# Lattice parameter a, Young's modulus and Poisson's ratio computed for crystals of space group Pm that contain bromine

Calculated values of lattice parameter a, Young's modulus and Poisson's ratio for 7 crystals of space group Pm that contain bromine follow. Method: PET-OMat-S+D3(BJ), program: UPET 0.3.1.

| crystal | a (Å) | Young's modulus (GPa) | Poisson's ratio |
|---|---|---|---|
| Sb4S4I3Br | 8.377 | 31 | 0.263 |
| Bi3SbS4Br4 | 8.153 | 31 | 0.288 |
| BiSb3S4Br4 | 8.151 | 31 | 0.282 |
| Mg4Pb2I11Br | 7.266 | 22 | 0.271 |
| Mg2PbI3Br3 | 7.029 | 21 | 0.293 |
| Mg2PbIBr5 | 6.926 | 24 | 0.273 |
| Be4IBr6Cl | 5.582 | 16 | 0.247 |

Crystals with a higher Young's modulus mostly have a larger lattice parameter a as well. Counterexample: Mg2PbIBr5, Young's modulus 24 GPa, lattice parameter a 6.926 Å, against Mg4Pb2I11Br, Young's modulus 22 GPa, lattice parameter a 7.266 Å. The Young's modulus is higher for Mg2PbIBr5, the lattice parameter a smaller.

Of all entries, Sb4S4I3Br reaches the largest lattice parameter a (8.377 Å), while Be4IBr6Cl has the smallest (5.582 Å). Mean lattice parameter a: 8.227 Å for the 3 entries that contain sulfur, 6.701 Å for the rest.